This table contains 10 crystals of space group Pm-3m that contain oxygen. Their band gap, formation energy and lattice parameter a were computed in SIESTA with WC.

```
crystal  band gap (eV)  formation energy (eV/atom)  a (Å)
SrCa3O4           3.23                      -3.123  4.881
Sr3CaO4           3.19                      -3.027  5.056
Mg3ZnO4           2.28                      -2.549  4.249
Sr3PbO4           1.60                      -2.527  5.147
MgZn3O4           1.26                      -1.876  4.257
Sr3SnO            0.00                      -1.753  5.090
Ca3PbO            0.00                      -1.734  4.807
Sr3PbO            0.00                      -1.665  5.122
SrPb3O4           0.00                      -1.541  5.186
SnPb3O            0.00                      -0.380  5.029
```

A tendency is seen for the formation energy to fall as the band gap rises: a larger band gap mostly goes with a lower formation energy. The lowest formation energy was calculated for SrCa3O4 and the highest for SnPb3O, with values of -3.123 eV/atom and -0.380 eV/atom respectively. For the 5 entries that contain lead, the mean formation energy comes to -1.569 eV/atom. The other entries give a mean of -2.466 eV/atom.